**Exercise: comparing net spin moment per atom and surface energy across films that contain iron**

Here we look at 8 films that contain iron. Their net spin moment per atom and surface energy were calculated with PBE, using GPAW, and are collected in the table.

<table>
<tr><th>crystal</th><th>crystal structure</th><th>film</th><th>net moment per atom (μB)</th><th>surface energy (J/m²)</th></tr>
<tr><td>FeNi3B2(110)</td><td>Fmm2</td><td>5.4 Å</td><td>0.49</td><td>2.334</td></tr>
<tr><td>MnFeGe4(100)</td><td>I422</td><td>8.9 Å</td><td>0.52</td><td>1.398</td></tr>
<tr><td>FeSe(10-10)</td><td>NiAs type</td><td>13.3 Å</td><td>1.26</td><td>0.572</td></tr>
<tr><td>Mn2FeGe(100)</td><td>Ama2</td><td>8.3 Å</td><td>1.47</td><td>1.823</td></tr>
<tr><td>MnFeB8(110)</td><td>P2/m</td><td>5.0 Å</td><td>0.06</td><td>1.746</td></tr>
<tr><td>FeSbO4(110)</td><td>I4_1md</td><td>9.4 Å</td><td>0.50</td><td>0.729</td></tr>
<tr><td>Fe2NiCu(110)</td><td>P4/mmm</td><td>5.4 Å</td><td>1.64</td><td>2.052</td></tr>
<tr><td>FePd(11-20)</td><td>R-3m</td><td>8.1 Å</td><td>1.67</td><td>1.648</td></tr>
</table>

The largest net spin moment per atom in the table is that of FePd(11-20), at 1.67 μB. At the other end stands MnFeB8(110), with 0.06 μB. Knowing the surface energy of a crystal here tells us little about its net spin moment per atom.